**Formation energy, density and mean nearest-neighbour distance in crystals that contain carbon**

For 11 crystals that contain carbon, the formation energy, density and mean nearest-neighbour distance given below were calculated with r2SCAN+rVV10 using VASP 6.6.1. The column for mean atomic mass reflects the formula alone, not the calculations.

```
crystal     structure  formation energy (eV/atom)  density (g/cm³)  mean atomic mass (u)  mean nearest-neighbour distance (Å)
ZrHfC2         P4/mmm                       -1.13              9.6                  73.4                                2.333
HfNbC2         P4/mmm                       -0.96             10.4                  73.9                                2.269
Ti3AlC2      P6_3/mmc                       -0.93              4.3                  32.4                                2.229
Cr2GeC       P6_3/mmc                        0.03              7.2                  47.2                                2.119
Si4Ge2SnC3        R3m                        0.11              4.6                  41.2                                2.077
Ge2Sn3C         I-4m2                        0.45              5.9                  85.6                                2.457
MgBe3C8          Immm                        0.67              2.0                  12.3                                1.458
Se2C             Pnma                        0.68              3.3                  56.7                                1.697
GePbC2           P3m1                        0.99              8.3                  76.0                                2.005
SiGe5C2          P3m1                        1.01              4.8                  51.9                                2.163
SnPbC2           P3m1                        1.14              8.1                  87.5                                2.099
```

Among these crystals the density is highest for HfNbC2 (10.4 g/cm³) and lowest for MgBe3C8 (2.0 g/cm³). Crystals with a higher density generally have a higher mean atomic mass. ZrHfC2 departs from this: its density is higher than that of Ge2Sn3C (9.6 g/cm³ against 5.9 g/cm³), yet its mean atomic mass is lower (73.4 u against 85.6 u). In Ge2Sn3C the volume per atom is 23.886 Å³, against 12.703 Å³ in ZrHfC2. This difference makes Ge2Sn3C less dense than ZrHfC2, even though its atoms are heavier. The tendency likewise fails for HfNbC2 and SnPbC2, since HfNbC2 combines the higher density, 10.4 g/cm³ against 8.1 g/cm³, with a lower mean atomic mass, 73.9 u against 87.5 u. That SnPbC2 is less dense than HfNbC2 while having heavier atoms follows from its volume per atom, 17.892 Å³ against 11.746 Å³.